### Distance to the site's neighbours and gap between filled and empty levels for a set of mercury-doped crystals that contain selenium

This table holds the distance to the site's neighbours and gap between filled and empty levels that I calculated for 6 mercury-doped crystals that contain selenium. The calculations were done with PBEsol in Quantum ESPRESSO 7.5.

| crystal | crystal structure | defect | mean distance to neighbours (Å) | gap between filled and empty levels (eV) |
|---|---|---|---|---|
| GaInCu2Se4 | I-4 | Hg-doped, cell of 32 atoms | 2.62 | 0.000 |
| InCuSe2 | I-42d | Hg-doped, cell of 32 atoms | 2.64 | 0.000 |
| ZnIn2Se4 | I-4 | Hg-doped, cell of 35 atoms | 2.64 | 0.000 |
| Cd2TeSe | R3m | Hg-doped, cell of 28 atoms | 2.75 | 0.048 |
| Zn5Te4Se | R3m | Hg-doped, cell of 40 atoms | 2.76 | 0.532 |
| Zn2Cd2SeS3 | P3m1 | Hg-doped, cell of 32 atoms | 2.55 | 0.612 |

For the 3 crystals that contain indium, the gap between filled and empty levels averages 0.000 eV. For all other crystals in the table it averages 0.397 eV. Within this set, the distance to the site's neighbours does not follow the gap between filled and empty levels in any recognizable manner.